Crystals that contain oxygen: calculated band gap and volume per atom

For 7 crystals that contain oxygen, the band gap and volume per atom given below were obtained from PBE calculations performed with CP2K. Only the mean atomic mass is taken directly from the formula rather than from the calculations.

```json
[
  {"crystal": "PbC3O8 (Cmmm)", "mean atomic mass (u)": 31, "band gap (eV)": 0.0, "volume per atom (Å³)": 10.46},
  {"crystal": "Li4ZrPbO6 (C2)", "mean atomic mass (u)": 35, "band gap (eV)": 2.3, "volume per atom (Å³)": 10.85},
  {"crystal": "Sc3TaO7 (C222_1)", "mean atomic mass (u)": 39, "band gap (eV)": 3.6, "volume per atom (Å³)": 11.86},
  {"crystal": "ScInO3 (R3)", "mean atomic mass (u)": 42, "band gap (eV)": 2.8, "volume per atom (Å³)": 13.40},
  {"crystal": "SiGePbO6 (P2)", "mean atomic mass (u)": 45, "band gap (eV)": 1.4, "volume per atom (Å³)": 18.14},
  {"crystal": "BaY2CuO5 (Immm)", "mean atomic mass (u)": 51, "band gap (eV)": 0.0, "volume per atom (Å³)": 14.20},
  {"crystal": "NbSb2O3 (P4/mmm)", "mean atomic mass (u)": 64, "band gap (eV)": 0.0, "volume per atom (Å³)": 15.99}
]
```

The volume per atom is largest for SiGePbO6 (18.14 Å³) and smallest for PbC3O8 (10.46 Å³). For most of the crystals, a larger volume per atom goes together with a higher mean atomic mass. One departure from the trend involves SiGePbO6 and BaY2CuO5: SiGePbO6 has the larger volume per atom of the two (18.14 Å³ versus 14.20 Å³) but the lower mean atomic mass (45 u versus 51 u). Calculations of this kind do not establish whether all of these crystals can be made, and some of them exist only on paper.